We calculated the volume per atom, density and formation energy of 13 crystals that contain copper with SevenNet-l3i5 in SevenNet, and the table collects the results.

```
crystal     structure  volume per atom (Å³)  density (g/cm³)  formation energy (eV/atom)
NiCu2        fluorite                  13.7             7.48                        0.38
In2Cu9Au         P3m1                  14.4             9.58                        0.17
CoNiCu2          Pmm2                  11.4             8.94                        0.04
Cu2Ge          P4/nmm                  14.0             7.88                        0.03
NiCuSe2          P3m1                  19.0             6.12                       -0.15
AlCuAu2         I-4m2                  15.8            12.73                       -0.23
Al6CoNiCu4       P2/m                  13.3             5.56                       -0.29
Al6CoCu4Ir       P2/m                  13.8             6.69                       -0.33
CuAgO2           C2/m                  12.8             6.60                       -0.35
YAlCu           P-62m                  19.2             5.17                       -0.48
Zr3Cu4Si2       P-62m                  15.6             6.89                       -0.53
NbCu3S4         P-43m                  21.1             4.05                       -0.61
LiCuO            Cmme                  12.7             3.77                       -1.05
```

Crystals with a higher density mostly have a higher formation energy as well. The tendency does not hold for AlCuAu2 and NiCu2. Although AlCuAu2 has the higher density, 12.73 g/cm³ compared with 7.48 g/cm³, its formation energy of -0.23 eV/atom is lower than the 0.38 eV/atom of NiCu2.

Another exception is Zr3Cu4Si2 compared with Al6CoNiCu4. Although Zr3Cu4Si2 has the higher density, 6.89 g/cm³ against 5.56 g/cm³ for Al6CoNiCu4, it has a lower formation energy: -0.53 eV/atom against -0.29 eV/atom. Among these crystals, LiCuO has the lowest formation energy, -1.05 eV/atom, while that of NiCu2 is highest, 0.38 eV/atom. Of the crystals listed, 4 contain nickel. Their mean formation energy is 0.00 eV/atom, compared with -0.38 eV/atom for the others.